For 10 crystals that contain oxygen, the formation energy, band gap and Young's modulus were calculated with rVV10 using the unnamed plane-wave code. The results are given in the table.

| crystal | structure | formation energy (eV/atom) | band gap (eV) | Young's modulus (GPa) |
|---|---|---|---|---|
| CdSnO2 | Cmc2_1 | -1.246 | 0.27 | 62 |
| NbBr3O | C2/m | -1.673 | 1.26 | 30 |
| NiO | rock salt | -0.696 | 0.00 | 148 |
| NiIClO8 | R3 | -0.162 | 0.97 | 42 |
| NiCuH4O4 | P-1 | -0.886 | 0.30 | 73 |
| NiO2 | CdI2 type | -0.867 | 0.71 | 117 |
| PdPtTe4O10 | P-1 | -0.905 | 0.50 | 69 |
| MgO | rock salt | -2.917 | 4.46 | 282 |
| Sr2TiSnO6 | P4/mmm | -2.858 | 1.88 | 241 |
| SnO | Pmn2_1 | -1.366 | 1.44 | 30 |

- For most pairs of crystals in the table, the one with the larger band gap has the lower formation energy.
- NiIClO8 and CdSnO2 do not follow this trend. NiIClO8 has the larger band gap (0.97 eV against 0.27 eV), but its formation energy is higher (-0.162 eV/atom against -1.246 eV/atom).
- The band gap ranges from 0.00 eV for NiO to 4.46 eV for MgO.
- The mean band gap is 0.49 eV over the 4 entries that contain nickel and 1.64 eV over all other entries.